The table lists volume per atom, density of states near the Fermi level and density for 11 crystals of three elements, all calculated with PBEsol in VASP 6.6.1.

<table>
<tr><th>crystal</th><th>structure</th><th>volume per atom (Å³)</th><th>DOS within 0.2 eV of the Fermi level (states/eV per atom)</th><th>density (g/cm³)</th></tr>
<tr><td>LuZrPt4</td><td>F-43m</td><td>17.395</td><td>0.656</td><td>16.651</td></tr>
<tr><td>HfNbO4</td><td>P4/mmm</td><td>10.317</td><td>0.732</td><td>8.997</td></tr>
<tr><td>Zr2AgC</td><td>P6_3/mmc</td><td>16.820</td><td>0.814</td><td>7.462</td></tr>
<tr><td>Ti3Mo2N5</td><td>Immm</td><td>9.549</td><td>0.414</td><td>7.052</td></tr>
<tr><td>La2Ni2I</td><td>P-6m2</td><td>24.838</td><td>0.920</td><td>6.981</td></tr>
<tr><td>Al2NiRh</td><td>C2/m</td><td>13.040</td><td>0.581</td><td>6.862</td></tr>
<tr><td>Nb3P2C</td><td>P-3m1</td><td>14.229</td><td>0.522</td><td>6.860</td></tr>
<tr><td>Al4CuIr</td><td>Cmmm</td><td>16.491</td><td>0.373</td><td>6.104</td></tr>
<tr><td>CoHSe2</td><td>Cmcm</td><td>16.082</td><td>0.379</td><td>5.624</td></tr>
<tr><td>CaLiSn2</td><td>F-43m</td><td>25.352</td><td>0.460</td><td>4.657</td></tr>
<tr><td>MgAl2Cu</td><td>Cmcm</td><td>16.197</td><td>0.273</td><td>3.635</td></tr>
</table>

The highest density was found for LuZrPt4, at 16.651 g/cm³. The lowest density was that of MgAl2Cu, at 3.635 g/cm³. Where the density was higher, the density of states near the Fermi level was mostly higher too. The comparison of LuZrPt4 with La2Ni2I ran the other way. With 16.651 g/cm³ against 6.981 g/cm³, LuZrPt4 had the higher density, yet its density of states near the Fermi level of 0.656 states/eV per atom was lower than the 0.920 states/eV per atom of La2Ni2I. Likewise, Ti3Mo2N5 had a higher density than Al2NiRh (7.052 g/cm³ against 6.862 g/cm³), while the density of states near the Fermi level of Ti3Mo2N5 (0.414 states/eV per atom) was lower than that of Al2NiRh (0.581 states/eV per atom). Although Ti3Mo2N5 and La2Ni2I were close in density (7.052 g/cm³, 6.981 g/cm³), their density of states near the Fermi level was not: 0.414 states/eV per atom for Ti3Mo2N5, 0.920 states/eV per atom for La2Ni2I.